# Crystals of space group Cm: minimum direct gaps

For 7 crystals of space group Cm, minimum direct gaps were calculated with MVS, using VASP. The results are collected below. The calculations start from structures that had already been relaxed with HSE06. Mean atomic masses are taken from the formulas, not from the calculations.

\begin{tabular}{lrr}
\hline
crystal & minimum direct gap (eV) & mean atomic mass (u) \\
\hline
MgNbVO6 & 3.04 & 29 \\
MgTaVO6 & 2.90 & 39 \\
MgVPO6 & 2.73 & 22 \\
MgVSbO6 & 2.29 & 33 \\
Ag2HgSiTe3O & 1.55 & 105 \\
Ag2HgSiTe3S & 1.36 & 107 \\
Ag2HgSiTe3Se & 1.16 & 113 \\
\hline
\end{tabular}

The largest minimum direct gap belongs to MgNbVO6 with 3.04 eV, the smallest minimum direct gap to Ag2HgSiTe3Se with 1.16 eV. In general, the minimum direct gap decreases as the mean atomic mass increases, though not in every case. MgNbVO6 and MgVPO6 go against this. MgNbVO6 has the higher mean atomic mass (29 u against 22 u), yet its minimum direct gap, 3.04 eV, is larger than that of MgVPO6, 2.73 eV. A mean minimum direct gap of 2.74 eV holds for the 4 crystals that contain vanadium. The rest average 1.36 eV. Down the group, the minimum direct gap decreases steadily: Ag2HgSiTe3O 1.55 eV, Ag2HgSiTe3S 1.36 eV, Ag2HgSiTe3Se 1.16 eV.